### Computed values of minimum direct gap, electron affinity and ionisation energy for films with (11-20) faces that contain tin

Listed here are 15 films with (11-20) faces that contain tin together with their minimum direct gap, electron affinity and ionisation energy, each value having been calculated at the HSE06 level in VASP. The underlying structures are those obtained from an earlier relaxation with PBE.

| crystal | crystal structure | film | minimum direct gap (eV) | electron affinity (eV) | ionisation energy (eV) |
|---|---|---|---|---|---|
| Rb2SnF6(11-20) | P-3m1 | 9.3 Å | 7.1 | 2.8 | 9.852 |
| SnC(11-20) | wurtzite | 3.6 Å, H-capped | 4.9 | 1.4 | 6.020 |
| Si3Sn(11-20) | P3m1 | 8.1 Å, H-capped | 2.6 | 3.0 | 5.144 |
| Si2GeSn(11-20) | P3m1 | 8.2 Å, H-capped | 2.4 | 3.1 | 5.135 |
| Si2Sn(11-20) | P3m1 | 8.3 Å, H-capped | 1.8 | 3.2 | 5.065 |
| SnPb2Se2S(11-20) | P3m1 | 8.6 Å | 1.7 | 3.3 | 4.861 |
| SnPbTeS(11-20) | R3m | 8.8 Å | 1.6 | 3.4 | 4.896 |
| SnPbTe2(11-20) | R-3m | 4.6 Å | 1.5 | 3.5 | 4.936 |
| SnPbSeS(11-20) | R3m | 6.4 Å | 1.2 | 3.8 | 4.647 |
| Ge2SnTe2Se(11-20) | P3m1 | 8.5 Å | 1.2 | 4.0 | 5.089 |
| SiSnC2(11-20) | P6_3mc | 8.4 Å | 1.1 | 4.1 | 5.163 |
| Si3SnC4(11-20) | P3m1 | 8.1 Å | 1.0 | 4.5 | 5.404 |
| Mg2Sn2SbAs3(11-20) | – | 9 Å, Sb at the surface | 0.9 | 4.4 | 5.368 |
| Mg2Sn2BiAs3(11-20) | – | 9 Å, Bi at the surface | 0.8 | 4.3 | 5.084 |
| Mg2Sn2TeSeC2(11-20) | – | 8 Å, Se at the surface | 0.5 | 4.5 | 4.840 |

As a rule, those crystals whose electron affinity is larger have a minimum direct gap that is smaller. An exception is Si3SnC4(11-20) compared with Mg2Sn2BiAs3(11-20). Its electron affinity is larger: 4.5 eV versus 4.3 eV. Its minimum direct gap is larger: 1.0 eV versus 0.8 eV. Averaged over the 3 crystals that contain magnesium, the electron affinity is 4.4 eV. For the remaining crystals the average is 3.3 eV.